The table below lists the mean nearest-neighbour distance and band gap of 10 crystals that contain zinc. All values were calculated with WC in Quantum ESPRESSO.

| crystal | structure | mean nearest-neighbour distance (Å) | band gap (eV) |
|---|---|---|---|
| Sc2ZnPd | Heusler | 2.8470 | 0.00 |
| ZnCdTe2 | Pmn2_1 | 2.6776 | 0.80 |
| ZnTe | zinc blende | 2.6279 | 1.24 |
| KLiZnS2 | I-4m2 | 2.5798 | 2.45 |
| Zn2TeSe | P3m1 | 2.4900 | 0.40 |
| LiZnP | half-Heusler | 2.4641 | 1.15 |
| Zn3CdSe4 | P3m1 | 2.4616 | 0.74 |
| MgZnHgS3 | P3m1 | 2.4062 | 0.81 |
| ZnIn4CdO8 | F-43m | 2.1237 | 1.05 |
| Li2TaZnO4 | P-6m2 | 1.9413 | 0.00 |

In the present set, the band gap offers no clear indication of the mean nearest-neighbour distance. The values of the mean nearest-neighbour distance span the interval between 1.9413 Å, found for Li2TaZnO4, and 2.8470 Å, found for Sc2ZnPd.